This table gives calculated minimum direct gap and effective hole mass for 9 crystals that contain strontium. The calculations used WC and were run in GPAW.

```
crystal   structure  minimum direct gap (eV)  hole mass (mₑ)
SrAg2Se2      P-3m1                      0.4           0.160
SrAg2Te2      P-3m1                      0.8           0.179
SrAsH           R3m                      1.5           0.233
SrPH            R3m                      1.6           0.305
SrAg2S2       P-3m1                      0.7           0.313
SrSe      CsCl type                      1.2           0.330
Sr3SeO2       P-3m1                      1.8           0.595
SrIF         P4/nmm                      4.3           0.840
SrClF        P4/nmm                      5.8           1.446
```

By effective hole mass, SrClF comes out on top with 1.446 mₑ and SrAg2Se2 at the bottom with 0.160 mₑ. Crystals with a larger effective hole mass tend to have a larger minimum direct gap as well. The tendency does not hold for SrAg2S2 and SrAsH. With 0.313 mₑ, SrAg2S2 has a larger effective hole mass than SrAsH (0.233 mₑ), while its minimum direct gap, 0.7 eV, is smaller than that of SrAsH (1.5 eV). The mean effective hole mass is 0.217 mₑ among the 3 crystals that contain silver and 0.625 mₑ among the others. Going down the group, the effective hole mass does not change in one direction: SrAg2S2 0.313 mₑ, SrAg2Se2 0.160 mₑ, SrAg2Te2 0.179 mₑ.